### Overview of density of states near the Fermi level and Fermi velocity in crystals of space group I4/mmm

For 6 crystals of space group I4/mmm, we calculated the density of states near the Fermi level and Fermi velocity with LDA (VWN)+SOC in FLEUR MaX-R8.1, and the results are collected below. Before these calculations, all structures had been relaxed using PBEsol. The mean atomic mass was worked out from the formula of each crystal, not from the calculations.

```
crystal	DOS within 0.2 eV of the Fermi level (states/eV per atom)	mean Fermi velocity (×10⁵ m/s)	mean atomic mass (u)
Al2Mo	0.90	3.027	50
In	0.47	14.524	115
Al2Cu	0.36	11.572	39
InAu2	0.33	10.948	170
Au2Pd	0.31	8.737	167
AgAu2	0.29	11.487	167
```

In this set, Al2Mo has the lowest Fermi velocity, at 3.027 ×10⁵ m/s, and In the highest Fermi velocity, at 14.524 ×10⁵ m/s. The table shows no clear relationship between the mean atomic mass and the Fermi velocity.